# Calculated substitution energy and gap between filled and empty levels for gallium-doped crystals

What follows is a table of 9 gallium-doped crystals with their substitution energy and gap between filled and empty levels. None of the values is measured. All were calculated at the PBE level using Quantum ESPRESSO.

```
crystal    crystal structure                      defect  substitution energy (eV)  gap between filled and empty levels (eV)
Al3InN4                P-43m  Ga-doped, cell of 32 atoms                      -1.5                                      2.53
Cu2ZnSnS4                I-4  Ga-doped, cell of 32 atoms                      -0.7                                      0.00
AlInP2                 P-4m2  Ga-doped, cell of 32 atoms                       0.5                                      1.44
Si9Ge                     Cm  Ga-doped, cell of 30 atoms                       0.6                                      0.00
Si2GeN4                   Cc  Ga-doped, cell of 28 atoms                       0.7                                      0.00
HfSn3O8                 P2/m  Ga-doped, cell of 24 atoms                       1.6                                      0.00
ScAlIn2O6                 R3  Ga-doped, cell of 40 atoms                       2.8                                      2.41
Al2O3                   R-3c  Ga-doped, cell of 40 atoms                       3.1                                      5.44
YSc2InN4              I4/mmm  Ga-doped, cell of 32 atoms                       4.1                                      0.86
```

Between the gap between filled and empty levels and the substitution energy there is no clear relation in this table. If we separate out the 4 crystals that contain aluminium, their mean gap between filled and empty levels is 2.96 eV, against 0.17 eV for the rest. Here the defects are neutral, and the energies refer to exchange of atoms with the pure elements.